The substitution energy and distance to the site's neighbours below are computed values. We got them with r2SCAN+D3(BJ) in the unnamed plane-wave code, for 12 zirconium-doped crystals.

```
crystal     crystal structure                      defect  substitution energy (eV)  mean distance to neighbours (Å)
Cu2ZnSnSe4              I-42m  Zr-doped, cell of 40 atoms                     −2.33                           2.5528
NbS3                      P-1  Zr-doped, cell of 32 atoms                     −1.46                           2.6060
TiSnSeS3                 P3m1  Zr-doped, cell of 36 atoms                     −0.90                           2.6115
Y3Sc4N7                   R3m  Zr-doped, cell of 42 atoms                     −0.74                           2.2670
MoSe2                P6_3/mmc  Zr-doped, cell of 24 atoms                     −0.73                           2.6187
Mg3Nb6O11               P-3m1  Zr-doped, cell of 40 atoms                     −0.66                           2.1532
WS2                  P6_3/mmc  Zr-doped, cell of 24 atoms                     −0.66                           2.4942
Nb6AsP5                    C2  Zr-doped, cell of 60 atoms                     −0.34                           2.5907
HfTe2               CdI2 type  Zr-doped, cell of 27 atoms                     −0.23                           2.9020
Hf3Te2S4                 P3m1  Zr-doped, cell of 36 atoms                     −0.03                           2.5865
Ti                     P6/mmm  Zr-doped, cell of 36 atoms                      0.32                           2.9912
TiNbB2                   Amm2  Zr-doped, cell of 28 atoms                      0.74                           2.4630
```

What about the substitution energy and the distance to the site's neighbours? In this table I don't see a clear link between them. There are 3 crystals here that contain selenium. On average their substitution energy is −1.32 eV, against −0.34 eV for the remaining ones. The substitution energy runs from −2.33 eV for Zr-doped Cu2ZnSnSe4 up to 0.74 eV for Zr-doped TiNbB2.

We treat neutral defects only. Atoms are exchanged with the pure elements when we compute the energies.